# Computed Fermi velocity and density of states near the Fermi level of crystals of three elements

For 9 crystals of three elements, the table gives the Fermi velocity and density of states near the Fermi level. The values come from calculations with optB88-vdW, carried out in CP2K. A separate relaxation with PBE+D3(BJ) supplied the crystal structures.

```
crystal         mean Fermi velocity (×10⁵ m/s)  DOS within 0.2 eV of the Fermi level (states/eV per atom)
ReSeS (R3m)                               3.54                                                      0.685
PtTeSe (P3m1)                             5.29                                                      0.313
ZrTeSe (P3m1)                             4.17                                                      0.246
ZnGeN2 (P-6m2)                            3.39                                                      0.378
Pt2TeS (R3m)                              6.44                                                      0.537
NbSeS (R3m)                               2.26                                                      0.909
TiSeS (P3m1)                              3.58                                                      0.239
ZnSnN2 (P-6m2)                            2.91                                                      0.256
ZnSiN2 (P-6m2)                            5.00                                                      0.270
```

Of all crystals in the table, Pt2TeS has the highest Fermi velocity, at 6.44 ×10⁵ m/s. The lowest Fermi velocity belongs to NbSeS, at 2.26 ×10⁵ m/s. In these data, the density of states near the Fermi level and the Fermi velocity appear unrelated.